We calculated the minimum direct gap and volume per atom of 10 crystals that contain zirconium using PBE as implemented in GPAW 26.7.0, and the results are collected in the following table. The mean atomic mass is not a calculated result but follows directly from the chemical formula. These calculations do not establish that all of the crystals can be made. Some of them exist only on paper.

| crystal | structure | minimum direct gap (eV) | mean atomic mass (u) | volume per atom (Å³) |
|---|---|---|---|---|
| Zr2HfTiSe8 | P-42m | 0.301 | 87 | 23.6 |
| ZrSi4C5 | Imm2 | 0.752 | 26 | 11.6 |
| ZrPbSe3 | P4mm | 1.221 | 107 | 31.5 |
| ZrSnO3 | cubic perovskite | 1.771 | 52 | 14.4 |
| Zr2HfGeO8 | Imm2 | 2.106 | 47 | 12.2 |
| ZrTiSn2O6 | R3m | 2.268 | 47 | 13.9 |
| Ba2ZrTiO6 | Fm-3m | 2.306 | 51 | 14.0 |
| SrZrAl6O12 | C2 | 3.296 | 27 | 12.6 |
| Zr2HfGeO8 | Cm | 3.696 | 47 | 13.6 |
| Ba3ZrHfSnO9 | Amm2 | 3.864 | 63 | 14.8 |

A larger volume per atom is mostly found in crystals whose mean atomic mass is also higher. For Zr2HfGeO8 (Imm2) and SrZrAl6O12 the tendency does not hold. With 47 u, the mean atomic mass of Zr2HfGeO8 (Imm2) is higher than the 27 u of SrZrAl6O12, yet its volume per atom, 12.2 Å³, is smaller than 12.6 Å³.